# Calculated distance to the site's neighbours and change in volume per atom for point defects in crystals that contain antimony

For 10 point defects in crystals that contain antimony, the distance to the site's neighbours and change in volume per atom were calculated at the PBE level using VASP. The results are collected in the following table.

```
crystal	crystal structure	defect	mean distance to neighbours (Å)	change in volume (%)
Ga6SbAs2P3	P3m1	16.7% Fe	2.391	-2.4
In4SbAs2P	R3m	Si-doped, cell of 32 atoms	2.602	-1.9
RuSbAs	Pmn2_1	25% Mn, −1% biaxial strain in the (010) plane	2.551	-0.3
Ga5In3Sb8	Pm	Au-doped, cell of 32 atoms	2.718	-0.2
CaMn2Sb2	P-3m1	Sn-doped, cell of 30 atoms	2.710	-0.1
ZrCoSb	half-Heusler	Te-doped, cell of 24 atoms	2.625	0.0
Al2GaInSb2As2	Pm	Sn-doped, +1.2% biaxial strain in the (001) plane, cell of 32 atoms	2.805	0.5
Al2Ga3Sb5	I-4m2	10% Bi	2.754	0.9
Al2GaSb2As	Imm2	Ge-doped, cell of 30 atoms	2.675	1.2
GaInSb2	Cm	16.7% Te	2.888	3.2
```

Of all entries, GaInSb2 with 16.7% Te has the largest change in volume per atom (3.2 %) and Ga6SbAs2P3 with 16.7% Fe the smallest (-2.4 %). A larger change in volume per atom mostly goes with a larger distance to the site's neighbours in this table. An exception: Te-doped ZrCoSb has a larger change in volume per atom than Au-doped Ga5In3Sb8 (0.0 % and -0.2 %), but the distance to the site's neighbours of Te-doped ZrCoSb, 2.625 Å, is smaller than that of Au-doped Ga5In3Sb8, 2.718 Å.